Point defects in crystals that contain oxygen compared by maximum shift of a host atom and outward shift of the neighbours

The following table gives calculated values of maximum shift of a host atom and outward shift of the neighbours for 11 point defects in crystals that contain oxygen. All values were obtained with PET-OMat-S in UPET 0.3.1.

```
crystal	crystal structure	defect	max. shift of a host atom (Å)	mean outward shift of neighbours (Å)
CaMo2PbO8	I-4	O vacancy (site 2 of 2), cell of 23 atoms	0.5	0.1
Ta3NbO10	Amm2	Ta vacancy (site 2 of 3), cell of 27 atoms	0.5	-0.1
NaCu7O4	C2/m	O vacancy (4-fold site), cell of 23 atoms	0.4	-0.3
TiO2	Pnnm	O vacancy, +1.5% biaxial strain in the (100) plane, cell of 47 atoms	0.3	0.3
AlGaIn2O6	R3	Ga vacancy, cell of 39 atoms	0.3	0.2
Al3InO6	R3	In vacancy, cell of 39 atoms	0.3	0.1
GaInO3	R32	Ga vacancy, cell of 39 atoms	0.2	0.2
Li8PbO6	R-3	Li vacancy (3-fold site), cell of 29 atoms	0.2	0.2
Al2CoO4	spinel	Al-on-Co antisite, cell of 56 atoms	0.2	-0.2
Li2VAlO4	Pmmn	V-on-Li antisite, cell of 32 atoms	0.1	0.0
Al2SiO5	Cmcm	Al-on-Si antisite, cell of 48 atoms	0.1	0.1
```

In these data, knowledge of the outward shift of the neighbours gives little indication of the maximum shift of a host atom. The outward shift of the neighbours ranges from -0.3 Å for the O vacancy in NaCu7O4 to 0.3 Å for the O vacancy in TiO2.